For 11 titanium vacancies, the defect formation energy and maximum shift of a host atom were calculated with PET-OMAD-S, using UPET, and are collected in the table that follows.

```
crystal      crystal structure                                                defect  defect formation energy (eV)  max. shift of a host atom (Å)
Hf2Ti3NbC6                C2/m            Ti vacancy (site 2 of 2), cell of 23 atoms                         8.820                          0.058
Ti4Al2CN                 P-3m1            Ti vacancy (next to 3 N), cell of 31 atoms                         3.573                          0.071
Ti3Hg                    Pm-3n                          Ti vacancy, cell of 31 atoms                         2.094                          0.074
Ti2TaNbC4                 P2/m            Ti vacancy (site 2 of 2), cell of 31 atoms                         6.939                          0.082
ZrTiN2                    Pmmn                          Ti vacancy, cell of 31 atoms                         3.657                          0.099
TiMoN2                   P-3m1                          Ti vacancy, cell of 35 atoms                         3.444                          0.112
HfTiSi4                   Amm2                          Ti vacancy, cell of 29 atoms                         2.962                          0.142
Ti3Au                    Pm-3n                          Ti vacancy, cell of 31 atoms                         1.727                          0.152
Ti2Al12WMo              I4/mmm                          Ti vacancy, cell of 31 atoms                         2.601                          0.153
Ti3IrSi4                    Pm            Ti vacancy (site 2 of 3), cell of 31 atoms                         1.903                          0.155
Ti4NiPt3Si8                 Pm  Ti vacancy (next to 2 Pt and 6 Si), cell of 31 atoms                         2.072                          0.571
```

A general tendency may be observed here: the larger the maximum shift of a host atom, the lower, as a rule, the defect formation energy. Consider, as a counterexample, the Ti vacancy in TiMoN2 and the Ti vacancy in Ti3Hg. The maximum shift of a host atom is 0.112 Å for the Ti vacancy in TiMoN2 and 0.074 Å for the Ti vacancy in Ti3Hg, whereas the defect formation energy is 3.444 eV and 2.094 eV, so the defect formation energy of the Ti vacancy in TiMoN2 is higher despite its larger maximum shift of a host atom. Grouping the table, we obtain a mean maximum shift of a host atom of 0.289 Å for the 3 crystals that contain silicon and of 0.100 Å for all others. The largest maximum shift of a host atom in the table belongs to the Ti vacancy in Ti4NiPt3Si8 (0.571 Å), the smallest to the Ti vacancy in Hf2Ti3NbC6 (0.058 Å). The defect energies are for neutral defects, with atoms exchanged with the pure elements.